A look at maximum atomic spin moment, density of states near the Fermi level and work function across films with (001) faces that contain sulfur

Here are 10 films with (001) faces that contain sulfur, and for each one we've got the maximum atomic spin moment, density of states near the Fermi level and work function, computed with PBEsol using VASP.

| crystal | crystal structure | film | max. spin moment of an atom (μB) | DOS within 0.2 eV of the Fermi level (states/eV per atom) | work function (eV) |
|---|---|---|---|---|---|
| GdYS2(001) | – | 11 Å, Gd at the surface | 6.699 | 0.9 | 2.320 |
| Ce2TeS(001) | – | 12 Å, S at the surface | 1.166 | 3.9 | 2.408 |
| SmS(001) | rock salt | 5.7 Å | 5.540 | 4.3 | 2.459 |
| MnS(001) | rock salt | 12.4 Å | 3.970 | 0.6 | 4.041 |
| YMnS2(001) | – | 11 Å, Mn at the surface | 4.076 | 0.4 | 4.317 |
| RbFeS2(001) | C2/c | 7.2 Å | 2.189 | 0.6 | 4.421 |
| Mn3Fe2S5(001) | – | 12 Å, Fe at the surface | 3.695 | 0.9 | 4.554 |
| Cr3S4(001) | C2/m | 15.5 Å | 2.953 | 0.5 | 5.012 |
| Cr5S4O6(001) | – | 7 Å, S at the surface | 2.619 | 0.3 | 5.350 |
| MnS2(001) | Fd-3m | 7.0 Å | 2.673 | 0.5 | 5.451 |

Work function and density of states near the Fermi level mostly pull in opposite directions in this table. SmS(001) and GdYS2(001) don't follow the trend. The work function of SmS(001) is 2.459 eV, that of GdYS2(001) 2.320 eV, yet SmS(001) has the higher density of states near the Fermi level: 4.3 states/eV per atom against 0.9 states/eV per atom. Of all the crystals listed, MnS2(001) comes out with the largest work function, 5.451 eV, while GdYS2(001) has the smallest, 2.320 eV.